## Computed density and lattice parameter a of crystals with the cubic Laves structure

Calculations with PBE in VASP 6.6.1 supplied the density and lattice parameter a shown here for 15 crystals with the cubic Laves structure. Values of mean atomic mass follow from the formula alone.

| crystal | mean atomic mass (u) | density (g/cm³) | a (Å) |
|---|---|---|---|
| TlO2 | 78.79 | 9.5 | 6.91 |
| CdCo2 | 76.76 | 9.2 | 6.93 |
| RhOs2 | 161.12 | 17.3 | 7.19 |
| GaIr2 | 151.39 | 15.1 | 7.37 |
| Si2Se | 45.05 | 4.3 | 7.49 |
| ZnW2 | 144.35 | 13.7 | 7.49 |
| TlSi2 | 86.85 | 7.1 | 7.88 |
| Zr2Ta | 121.13 | 9.5 | 7.99 |
| Zr2Ge | 85.03 | 6.6 | 8.00 |
| LuTa2 | 178.96 | 13.6 | 8.07 |
| Cd2H | 75.28 | 5.5 | 8.18 |
| LiSn2 | 81.45 | 4.8 | 8.79 |
| Ca2S | 37.41 | 2.0 | 9.06 |
| Cs2Ru | 122.30 | 5.0 | 9.89 |
| K2H | 26.40 | 0.9 | 10.64 |

K2H has the largest lattice parameter a in the table, at 10.64 Å, and TlO2 the smallest, at 6.91 Å. Density and lattice parameter a tend to move in opposite directions here: where the density is higher, the lattice parameter a is usually smaller. Consider LuTa2 and Si2Se. Although the density of LuTa2 is higher (13.6 g/cm³ against 4.3 g/cm³), its lattice parameter a is larger: 8.07 Å against 7.49 Å. Densities calculated with PBE are usually slightly too low, since its volumes are slightly larger than measured.